Crystals that contain barium: Young's modulus, band gap and formation energy

The Young's modulus, band gap and formation energy given here for 8 crystals that contain barium are results of AM05 calculations carried out with SIESTA.

| crystal | structure | Young's modulus (GPa) | band gap (eV) | formation energy (eV/atom) |
|---|---|---|---|---|
| KBaI2Br | P4/mmm | 12.8 | 3.571 | −1.8783 |
| Ba2TaAlO6 | Fm-3m | 271.1 | 3.563 | −3.1134 |
| Ba2NbAlO6 | Fm-3m | 277.2 | 2.970 | −3.1525 |
| BaTiO3 | R3m | 171.3 | 2.325 | −3.2639 |
| BaO | rock salt | 103.7 | 2.038 | −2.6491 |
| BaNbO3 | cubic perovskite | 257.5 | 0.000 | −2.9691 |
| BaYO3 | Imma | 105.2 | 0.000 | −2.8362 |
| Ba6GeSnO2 | Fm-3m | 67.5 | 0.000 | −1.4927 |

Ba2NbAlO6 has the highest Young's modulus of the table, 277.2 GPa, and KBaI2Br the lowest, 12.8 GPa. Crystals with a higher Young's modulus tend to have a lower formation energy. Ba2TaAlO6 does not follow this tendency. Compared with BaTiO3, it has the higher Young's modulus (271.1 GPa against 171.3 GPa), but the higher formation energy (−3.1134 eV/atom against −3.2639 eV/atom).